Listed in the table are the Grüneisen parameter, effective electron mass and minimum optical phonon frequency of 9 crystals that contain indium, computed with PBEsol using the VASP 6.6.1 code.

```
crystal,Grüneisen parameter at 300 K,electron mass (mₑ),min. optical phonon at Γ (cm⁻¹)
AlInS2 (C2/c),0.413,0.19,20
LiInTe2 (I-42d),0.497,0.19,38
Al3InSb4 (P-43m),0.520,0.12,46
Sc2InN3 (P3m1),0.671,0.27,84
InHO2 (Pmn2_1),1.096,0.23,99
YScInN3 (P3m1),1.915,0.46,105
ScInN2 (R3m),0.708,0.20,106
LiInO2 (I4_1/amd),1.272,0.29,126
Al3InN4 (Cm),0.743,0.24,131
```

The Grüneisen parameter ranges from 0.413 for AlInS2 up to 1.915 for YScInN3. A larger effective electron mass and a larger Grüneisen parameter tend to go together in these crystals, even if not every crystal fits the pattern. Not every pair follows this pattern. Compare Sc2InN3 and InHO2: Sc2InN3 has the larger effective electron mass, 0.27 mₑ to 0.23 mₑ, and still its Grüneisen parameter, 0.671, is smaller than the 1.096 of InHO2. If we separate out the 3 crystals that contain aluminium, their Grüneisen parameter averages 0.559, against 1.026 for the others.